Below are 15 crystals that contain nickel. We calculated their shear modulus, elastic constant C33, volume per atom and Poisson's ratio with PET-OMat-S, using UPET 0.3.1.

\begin{tabular}{lrrrrr}
\hline
crystal & structure & shear modulus (GPa) & C33 (GPa) & volume per atom (Å³) & Poisson's ratio \\
\hline
CoNi2Pd & R3m & 84 & 335.8 & 12.1 & 0.30 \\
FeNi2Mo & P4/mmm & 91 & 311.5 & 12.2 & 0.31 \\
TiAlNiRu & P4mm & 88 & 308.9 & 13.6 & 0.29 \\
HfCoNiSi2 & P4/nmm & 84 & 278.9 & 13.5 & 0.30 \\
NiCu4 & R-3m & 60 & 272.4 & 11.5 & 0.33 \\
NiPdSiGe & Pmm2 & 50 & 271.0 & 13.9 & 0.34 \\
Ti2NiSi6 & I4/mmm & 84 & 237.1 & 15.3 & 0.23 \\
Al3Ni12Hg & P4/mmm & 71 & 226.2 & 11.7 & 0.32 \\
MnFeCo2Ni2Pt2 & P4/mmm & 87 & 217.6 & 12.5 & 0.29 \\
Al6CoNi4Pt & P4/mmm & 67 & 210.8 & 12.4 & 0.32 \\
MnCo2Ni4Pd & P-4m2 & 81 & 202.7 & 11.6 & 0.28 \\
Al4CoNiCu2 & P4/mmm & 59 & 161.6 & 12.5 & 0.31 \\
Zr2NiPt & P4/mmm & 15 & 155.3 & 17.7 & 0.45 \\
Al2NiAgSn2 & P-6m2 & 9 & 74.6 & 19.8 & 0.43 \\
LiLaNi & P-62m & 18 & 73.0 & 20.4 & 0.32 \\
\hline
\end{tabular}

- The Poisson's ratio spans from 0.23 for Ti2NiSi6 to 0.45 for Zr2NiPt.
- Crystals with a higher Poisson's ratio tend to have a lower shear modulus.
- Not all crystals follow it. FeNi2Mo has a higher Poisson's ratio than MnCo2Ni4Pd, 0.31 versus 0.28. Its shear modulus, however, is higher: 91 GPa versus 81 GPa.